**Crystals that contain gallium compared by density and volume per atom**

Calculated with PBEsol in VASP 6.6.1, the density and volume per atom of 7 crystals that contain gallium are collected in the table below. The column for mean atomic mass follows from each formula and is not an output of the calculations.

| crystal | structure | density (g/cm³) | mean atomic mass (u) | volume per atom (Å³) |
|---|---|---|---|---|
| GaTlBi2 | P4/mmm | 10.51 | 173 | 27.3 |
| Al4GaSb4P | R3m | 4.23 | 70 | 27.3 |
| Ga2SbP | Pmc2_1 | 5.06 | 73 | 24.0 |
| ZrGaCo2 | Heusler | 8.67 | 70 | 13.4 |
| Al4GaInN6 | Cm | 4.57 | 31 | 11.4 |
| GaFe3Co4 | P4/mmm | 8.84 | 59 | 11.1 |
| YGa3O6 | R3 | 6.13 | 39 | 10.7 |

As a general tendency, a higher mean atomic mass goes with a larger volume per atom in this table. One exception: Ga2SbP has the higher mean atomic mass (73 u against 70 u for Al4GaSb4P), yet its volume per atom (24.0 Å³) is smaller than that of Al4GaSb4P (27.3 Å³).